Computed change in volume per atom and maximum atomic spin moment, gadolinium-doped crystals

Entries: 6 gadolinium-doped crystals. Columns: change in volume per atom and maximum atomic spin moment, as calculated with r2SCAN in VASP 6.6.1.

| crystal | crystal structure | defect | change in volume (%) | max. spin moment of an atom (μB) |
|---|---|---|---|---|
| InSb | zinc blende | Gd-doped, cell of 32 atoms | 1.303 | 6.85 |
| Ag | fcc | Gd-doped, cell of 27 atoms | 2.451 | 6.85 |
| InCuSe2 | I-42d | Gd-doped, cell of 32 atoms | 1.172 | 6.80 |
| MoP | WC type | Gd-doped, cell of 36 atoms | 2.683 | 6.79 |
| Bi2SeO2 | I4/mmm | Gd-doped, cell of 25 atoms | −0.309 | 6.76 |
| TiO2 | I4_1/amd | Gd-doped, cell of 30 atoms | 5.223 | 6.72 |

The change in volume per atom spans −0.309 % (Gd-doped Bi2SeO2) to 5.223 % (Gd-doped TiO2). No clear link between the maximum atomic spin moment and the change in volume per atom is visible here.